Computed band gaps of selected crystals that contain hafnium

The band gaps in this table were calculated for 9 crystals that contain hafnium with r2SCAN. The calculations were run in GPAW 26.7.0. The crystal structures had been relaxed with PBE+D3(BJ) before these calculations. Unlike the other columns, the mean atomic mass comes from the formula alone and not from the calculations. Whether each of these crystals can actually be made is not decided by such calculations, and some exist only on paper.

| crystal | structure | band gap (eV) | mean atomic mass (u) |
|---|---|---|---|
| ZrHfBr6Cl2 | P1 | 3.2 | 82.0 |
| HfSnS4 | P-3m1 | 1.2 | 70.9 |
| HfSnSe2S2 | P3m1 | 0.9 | 86.5 |
| HfSnSe3S | P3m1 | 0.8 | 94.4 |
| Hf5Se8S2 | P-3m1 | 0.6 | 105.9 |
| HfTiS4 | P2/m | 0.3 | 59.1 |
| ZrHfTe2Se2 | P2/m | 0.0 | 113.8 |
| Hf4TeSe6S | P3m1 | 0.0 | 112.3 |
| Hf2TeSeS2 | P3m1 | 0.0 | 104.6 |

Where the mean atomic mass is higher, the band gap is mostly smaller. For HfSnSe2S2 (mean atomic mass 86.5 u, band gap 0.9 eV) and HfTiS4 (mean atomic mass 59.1 u, band gap 0.3 eV), the tendency fails: the higher mean atomic mass belongs to HfSnSe2S2, yet its band gap is larger. For the 6 crystals in the table that contain selenium, the mean band gap comes to 0.4 eV. The remaining crystals have a mean of 1.6 eV.